### Computed maximum zone-centre phonon frequency without LO shift, formation energy and mean nearest-neighbour distance in crystals of four elements

The table lists 8 crystals of four elements with their maximum zone-centre phonon frequency without LO shift, formation energy and mean nearest-neighbour distance, all calculated with MACE-MPA-0 in MACE.

```
crystal     structure  max. phonon at Γ, no LO shift (cm⁻¹)  formation energy (eV/atom)  mean nearest-neighbour distance (Å)
Y2TaPO8            Cm                                890.00                     −3.0083                                1.889
Sc2ZrPbO6       I-42m                                697.63                     −2.9230                                2.158
ZnCuSi2O6          R3                                721.20                     −2.0474                                1.834
MgZn3Se2S2       P3m1                                345.77                     −0.8742                                2.436
TiNbAsC        P4/mmm                                358.92                     −0.2195                                2.392
MnCoNi3Pt3       P4mm                                233.53                     −0.1178                                2.585
NbRu2CN2           Pm                                523.08                      0.0138                                1.979
CdSiTeC          P3m1                                650.14                      0.5930                                2.122
```

- No crystal here has a maximum zone-centre phonon frequency without LO shift above that of Y2TaPO8, which is 890.00 cm⁻¹, and none has one below that of MnCoNi3Pt3, which is 233.53 cm⁻¹.
- As a tendency, the crystals with the higher maximum zone-centre phonon frequencies without LO shift are those with the smaller mean nearest-neighbour distances, with some exceptions.
- One case against the tendency: Sc2ZrPbO6 has a maximum zone-centre phonon frequency without LO shift of 697.63 cm⁻¹ and NbRu2CN2 one of 523.08 cm⁻¹, but the mean nearest-neighbour distance of Sc2ZrPbO6 (2.158 Å) is larger than that of NbRu2CN2 (1.979 Å).
- Taking only the 3 crystals that contain oxygen, the mean maximum zone-centre phonon frequency without LO shift comes to 769.61 cm⁻¹, against 422.29 cm⁻¹ for the remaining ones.